Table of change in volume per atom, distance to the site's neighbours and density of states near the Fermi level for antimony-doped crystals

This table reports calculated change in volume per atom, distance to the site's neighbours and density of states near the Fermi level for 15 antimony-doped crystals. The calculations were made with r2SCAN+rVV10 in VASP.

\begin{tabular}{lrrrrr}
\hline
crystal & crystal structure & defect & change in volume (\%) & mean distance to neighbours (Å) & DOS within 0.4 eV of the Fermi level (states/eV per atom) \\
\hline
VPtS4 & P-3m1 & Sb-doped, cell of 24 atoms & 1.077 & 2.498 & 0.5 \\
NbMoTe2Se2 & P-6m2 & Sb-doped, cell of 24 atoms & 3.544 & 2.778 & 0.4 \\
TiMoTe2S2 & P-6m2 & Sb-doped, cell of 24 atoms & 5.369 & 2.648 & 0.5 \\
Pt2Se3S & P3m1 & Sb-doped, cell of 24 atoms & 2.784 & 2.653 & 0.3 \\
Ti2Te2C & I4/mmm & Sb-doped, cell of 25 atoms & -0.338 & 2.835 & 0.6 \\
PdAs2 & Pa-3 & Sb-doped, cell of 24 atoms & 1.704 & 2.587 & 0.2 \\
TaSnSe4 & P-3m1 & Sb-doped, cell of 24 atoms & 3.757 & 2.761 & 0.2 \\
PtSnSe4 & P-3m1 & Sb-doped, cell of 24 atoms & 0.296 & 2.756 & 0.2 \\
TaWSe4 & P-6m2 & Sb-doped, cell of 24 atoms & 4.268 & 2.702 & 0.4 \\
TaW3Te4Se4 & P3m1 & Sb-doped, cell of 36 atoms & -0.404 & 2.760 & 0.4 \\
Hf2TeSe2S & P3m1 & Sb-doped, cell of 24 atoms & -1.211 & 3.051 & 0.4 \\
LiAlGe & half-Heusler & Sb-doped, cell of 48 atoms & 1.215 & 2.751 & 0.1 \\
NbMo3S8 & Pmm2 & Sb-doped, cell of 24 atoms & 2.928 & 2.831 & 0.2 \\
K2ZrWO6 & P4/mmm & Sb-doped, cell of 40 atoms & -2.090 & 1.992 & 0.0 \\
NbWTe3S & P3m1 & Sb-doped, cell of 24 atoms & -1.095 & 2.891 & 0.4 \\
\hline
\end{tabular}

Sb-doped Hf2TeSe2S has the largest distance to the site's neighbours in the table, at 3.051 Å, while Sb-doped K2ZrWO6 has the smallest, at 1.992 Å. The distance to the site's neighbours does not follow the density of states near the Fermi level in any evident way here. Of the crystals in the table, 6 contain tellurium. Their mean distance to the site's neighbours is 2.827 Å, compared with 2.615 Å for the remaining ones.